## Young's modulus and volume per atom of crystals that contain zinc

The values in this table are Young's modulus and volume per atom for 11 crystals that contain zinc, calculated in GPAW at the WC level. The average atomic mass is just a consequence of the composition, so it is not an output of the calculations.

| crystal | Young's modulus (GPa) | volume per atom (Å³) | mean atomic mass (u) |
|---|---|---|---|
| LaZn (CsCl type) | 68.4 | 25.15 | 102.14 |
| YZn (CsCl type) | 89.7 | 21.75 | 77.14 |
| HfZn (CsCl type) | 137.6 | 17.35 | 121.94 |
| ZrZn3 (Cu3Au type) | 132.2 | 16.09 | 71.84 |
| ZnAg (CsCl type) | 73.2 | 15.21 | 86.62 |
| NbZn3 (Cu3Au type) | 202.8 | 14.61 | 72.26 |
| VZn3 (Cu3Au type) | 186.9 | 13.38 | 61.77 |
| ZnCu (CsCl type) | 100.0 | 12.40 | 64.46 |
| ZnO (rock salt) | 189.3 | 9.71 | 40.69 |
| Mg3ZnO4 (Pm-3m) | 270.9 | 9.49 | 25.29 |
| Mg3ZnO4 (P4/mmm) | 269.0 | 9.49 | 25.29 |

At the top end of the Young's modulus column sits Mg3ZnO4 (Pm-3m) with 270.9 GPa. At the bottom end sits LaZn with 68.4 GPa. The volume per atom and the Young's modulus broadly run in opposite directions here. A larger volume per atom usually means a lower Young's modulus, though not in every case. An example that does not fit is HfZn against ZnAg: 17.35 Å³ against 15.21 Å³ in volume per atom, but 137.6 GPa against 73.2 GPa in Young's modulus, so the Young's modulus of HfZn is higher. Among the crystals, 3 contain oxygen. Their average Young's modulus is 243.1 GPa, against 123.8 GPa for the rest of the table.